Calculations with PW91 in GPAW 26.7.0 supplied the band gaps shown here for 6 crystals of space group I-4m2 that contain sulfur. Before the calculations, each structure was relaxed with PBEsol. The mean atomic mass needs no calculation beyond the formula itself.

| crystal | band gap (eV) | mean atomic mass (u) |
|---|---|---|
| MgZn2S3 | 2.501 | 41.9 |
| Zn2HgSe2S | 0.487 | 86.9 |
| Cd2HgSe2S | 0.146 | 102.6 |
| GeBi2Te2S2 | 0.000 | 115.7 |
| Sc2GeTe2S2 | 0.201 | 68.8 |
| Mg2HgSe2S | 1.164 | 73.2 |

Among all entries, MgZn2S3 shows the largest band gap (2.501 eV) and GeBi2Te2S2 the smallest (0.000 eV). Across the table, mean atomic mass mostly falls as band gap increases, so a larger band gap tends to mean a lower mean atomic mass. Zn2HgSe2S and Sc2GeTe2S2 run against this tendency: Zn2HgSe2S has the larger band gap of the two (0.487 eV against 0.201 eV), yet its mean atomic mass is higher (86.9 u against 68.8 u).